# Shear modulus and transverse speed of sound of crystals of space group Fmm2

This file holds shear modulus and transverse speed of sound for 20 crystals of space group Fmm2. The values come from PET-OMAD-S calculations run in UPET.

| crystal | shear modulus (GPa) | transverse speed of sound (km/s) |
|---|---|---|
| V3WSi2 | 116 | 3.8 |
| Al4In4Sb7As | 23 | 2.2 |
| NbWMoSi6 | 145 | 4.5 |
| Si3Sn | 30 | 2.9 |
| Ge3Sn | 20 | 2.0 |
| CuAg11Sn4 | 27 | 1.6 |
| Cs2TeBr3Cl3 | 6 | 1.2 |
| Na3As2PI2 | 7 | 1.5 |
| Si3Ge | 33 | 3.3 |
| Zn4Cd2Hg2P4BrCl3 | 14 | 1.7 |
| Pb8Te7Se | 14 | 1.3 |
| Al2In2Sb3As | 24 | 2.2 |
| NbWMo5 | 89 | 2.8 |
| Zn4Cd2Hg2P4Br3Cl | 15 | 1.7 |
| Si2GeSn | 28 | 2.6 |
| Si3Pb | 25 | 2.3 |
| W2MoSi4Ge2 | 155 | 4.0 |
| Li3PSe2S2 | 9 | 1.9 |
| Mg2Hg2Te3Se | 11 | 1.3 |
| Zr3WSi2 | 86 | 3.2 |

Sorting by transverse speed of sound roughly sorts by shear modulus too. Crystals with a higher transverse speed of sound mostly have a higher shear modulus. Compare Ge3Sn and CuAg11Sn4. Ge3Sn has the higher transverse speed of sound, 2.0 km/s against 1.6 km/s. But its shear modulus is lower, 20 GPa against 27 GPa. Li3PSe2S2 and Pb8Te7Se also break the trend. Transverse speed of sound: 1.9 km/s for Li3PSe2S2, 1.3 km/s for Pb8Te7Se. Shear modulus: 9 GPa for Li3PSe2S2, 14 GPa for Pb8Te7Se. So Li3PSe2S2 has the higher transverse speed of sound but the lower shear modulus. In the series Si3Ge 33 GPa, Si3Sn 30 GPa, Si3Pb 25 GPa, one element moves down its group. The shear modulus falls at each step.